Computed volume per atom and density of states near the Fermi level for crystals of space group R3m

For 9 crystals of space group R3m, the table reports the volume per atom and density of states near the Fermi level as calculated with optB88-vdW in CP2K 2026.2. These calculations say nothing about whether every crystal listed here can be made, and some are known only on paper.

| crystal | volume per atom (Å³) | DOS within 0.2 eV of the Fermi level (states/eV per atom) |
|---|---|---|
| TaSeS | 21.246 | 0.82 |
| ScNbPS2 | 19.698 | 0.49 |
| ZrVCN | 10.804 | 0.47 |
| HfVCN | 10.509 | 0.47 |
| TiVCN | 9.387 | 0.44 |
| TaSiC2 | 12.393 | 0.38 |
| Hf2NbMoC4 | 11.566 | 0.33 |
| Ga2TeSe2 | 24.789 | 0.32 |
| Si3SnPbC3 | 15.741 | 0.21 |

At 0.82 states/eV per atom, the density of states near the Fermi level of TaSeS is the highest in the table. The lowest density of states near the Fermi level belongs to Si3SnPbC3, with 0.21 states/eV per atom. In these crystals, the density of states near the Fermi level does not follow the volume per atom in any clear way. A mean density of states near the Fermi level of 0.38 states/eV per atom holds for the 6 crystals that contain carbon, against 0.54 states/eV per atom for the rest.